**A computational survey of mean nearest-neighbour distance and surface energy in films with (10-10) faces**

Using VASP 6.6.1 at the PBEsol level, we have calculated the mean nearest-neighbour distance and surface energy of 7 films with (10-10) faces. The results are collected in the table below.

```
crystal          crystal structure    film  mean nearest-neighbour distance (Å)  surface energy (J/m²)
MgTe(10-10)               wurtzite  11.9 Å                               2.7396                   0.33
NiSe(10-10)              NiAs type  12.6 Å                               2.4312                   0.65
Al(10-10)                      hcp   9.8 Å                               2.8061                   0.97
Ni2RuSi6(10-10)              P-3m1  13.3 Å                               2.3189                   1.56
VAlC2(10-10)                P6_3mc   5.7 Å                               1.9485                   1.67
Pt2Si(10-10)                 P-62m  22.5 Å                               2.4061                   1.73
Ta2C(10-10)              CdI2 type  10.7 Å                               2.1453                   3.93
```

Values of the mean nearest-neighbour distance range from 1.9485 Å for VAlC2(10-10) to 2.8061 Å for Al(10-10). In broad terms, the surface energy tends to be lower where the mean nearest-neighbour distance is larger. Comparing Al(10-10) with MgTe(10-10) illustrates a departure from the trend. With a mean nearest-neighbour distance of 2.8061 Å against 2.7396 Å, Al(10-10) might be expected to follow the pattern, yet its surface energy of 0.97 J/m² is higher than the 0.33 J/m² found for MgTe(10-10).